The table below lists the mean nearest-neighbour distance and minimum direct gap of 13 crystals that contain germanium, all calculated at the PBEsol level with VASP.

| crystal | structure | mean nearest-neighbour distance (Å) | minimum direct gap (eV) |
|---|---|---|---|
| La3GeI5 | P-1 | 3.01 | 0.3 |
| Zr4PdPt3Ge4 | P-43m | 2.65 | 1.0 |
| HfGeN2 | C2/m | 2.15 | 1.2 |
| ZrGe3O8 | P2/m | 1.92 | 1.4 |
| Si7GeC8 | F-43m | 1.89 | 1.3 |
| CaGe2O5 | C2/c | 1.84 | 2.7 |
| Cs2PtGe2 | P-3m1 | 2.80 | 0.3 |
| Au2GeS3 | Cc | 2.27 | 0.3 |
| Al2GeO4 | spinel | 1.97 | 2.4 |
| Zn2Ge2SbAsP2 | P1 | 2.39 | 0.4 |
| Ca6GeO8 | Fm-3m | 2.17 | 2.8 |
| GeO2 | Cc | 1.75 | 3.5 |
| Li2TiGeO5 | P4/nmm | 1.81 | 3.9 |

Taken as a whole, the table shows the mean nearest-neighbour distance decreasing as the minimum direct gap increases, albeit not in every case. Compare Ca6GeO8 with Si7GeC8: the minimum direct gap is larger for Ca6GeO8 (2.8 eV, against 1.3 eV), whereas the mean nearest-neighbour distance is larger (2.17 Å, against 1.89 Å).

The tendency is also broken by Zr4PdPt3Ge4 and Au2GeS3. Of the two, Zr4PdPt3Ge4 has the larger minimum direct gap, 1.0 eV as against 0.3 eV, while its mean nearest-neighbour distance (2.65 Å) is nonetheless larger than that of Au2GeS3 (2.27 Å). Of the crystals in the table, La3GeI5 has the largest mean nearest-neighbour distance, at 3.01 Å, and GeO2 the smallest, at 1.75 Å.